For 6 films with (100) faces, the surface energy, mean nearest-neighbour distance and work function given below were calculated with LDA using GPAW.

```
crystal        crystal structure    film  surface energy (J/m²)  mean nearest-neighbour distance (Å)  work function (eV)
NiAs2(100)                  Pnnm   7.0 Å                  1.672                               2.2542                5.06
PtGe(100)                   Pnma   5.7 Å                  1.645                               2.4466                5.23
MnGaSn(100)               P4/nmm  10.1 Å                  1.314                               2.5094                4.70
LaGa3Pd(100)               I-4m2   8.5 Å                  1.287                               2.5919                3.93
CaBe2Ge2(100)             P4/nmm   5.9 Å                  1.190                               2.4361                4.39
SrAg2Sn2(100)             I4/mmm   9.2 Å                  0.893                               2.8260                4.17
```

Among these crystals the surface energy is highest for NiAs2(100) (1.672 J/m²) and lowest for SrAg2Sn2(100) (0.893 J/m²). The work function broadly follows the surface energy: crystals whose surface energy is higher mostly have a larger work function. NiAs2(100) departs from this: its surface energy is higher than that of PtGe(100) (1.672 J/m² against 1.645 J/m²), yet its work function is smaller (5.06 eV against 5.23 eV).